Mean nearest-neighbour distance, formation energy and minimum direct gap computed for crystals of space group C222

This table contains calculated values of mean nearest-neighbour distance, formation energy and minimum direct gap for 8 crystals of space group C222. The calculations used PBEsol and were carried out in the unnamed code. Mean atomic masses are obtained from the formulas, not from the calculations.

\begin{tabular}{lrrrr}
\hline
crystal & mean atomic mass (u) & mean nearest-neighbour distance (Å) & formation energy (eV/atom) & minimum direct gap (eV) \\
\hline
TiSi2O6 & 22.23 & 1.6413 & -2.90 & 4.30 \\
Si2SnO6 & 30.10 & 1.6523 & -2.31 & 3.30 \\
HfSi2O6 & 36.74 & 1.6557 & -2.97 & 5.20 \\
ZrSi2O6 & 27.04 & 1.6580 & -2.95 & 5.29 \\
HfSi3O8 & 32.56 & 1.8048 & -2.78 & 4.76 \\
TiPb2O6 & 62.03 & 1.9088 & -1.30 & 1.46 \\
Si3Sn9O16 & 50.31 & 1.9170 & -1.78 & 1.14 \\
Hf2TiGeO8 & 50.46 & 1.9437 & -2.92 & 3.03 \\
\hline
\end{tabular}

On the whole, formation energy decreases as minimum direct gap increases. Entries with a larger minimum direct gap mostly show a lower formation energy. HfSi3O8 and Hf2TiGeO8 deviate from this tendency. HfSi3O8 has the larger minimum direct gap of the two (4.76 eV against 3.03 eV), yet its formation energy is higher than that of Hf2TiGeO8 (-2.78 eV/atom against -2.92 eV/atom).